Minimum optical phonon frequency and minimum direct gap, computed for crystals that contain tin

This table contains 14 crystals that contain tin with their minimum optical phonon frequency and minimum direct gap, calculated with r2SCAN in the unnamed plane-wave code.

```
crystal     structure  min. optical phonon at Γ (cm⁻¹)  minimum direct gap (eV)
WSnO5            I4mm                             -166                      2.9
SiGeSn2O8       I-4m2                              115                      2.5
TiSnS4            I-4                               81                      1.6
Mg2SnS3          Immm                               67                      1.3
Be2GeSnAs4        I-4                               93                      1.2
ZnCuAgSnS4        I-4                               54                      0.3
HfSn3O8          C2/m                               97                      2.7
ZnSnO3           C2/m                               77                      1.6
Sn3CO8             C2                               67                      2.5
HfSn3S8          R-3m                               40                      1.1
GeSnO4           P2/c                              155                      2.4
MgSnSe3           R-3                               66                      0.8
SiGe2SnO8        Immm                               30                      2.9
ZrSnO4             Pc                              136                      3.9
```

The highest minimum optical phonon frequency in the table is that of GeSnO4 (155 cm⁻¹), the lowest that of WSnO5 (-166 cm⁻¹). In this table, minimum direct gap does not follow minimum optical phonon frequency in any clear way. Similar minimum optical phonon frequency does not imply similar minimum direct gap: Sn3CO8 has 67 cm⁻¹ and 2.5 eV, MgSnSe3 has 66 cm⁻¹ and 0.8 eV. Imaginary phonon frequencies are stored as negative values. If a structure has at least one, it is not stable in the form listed.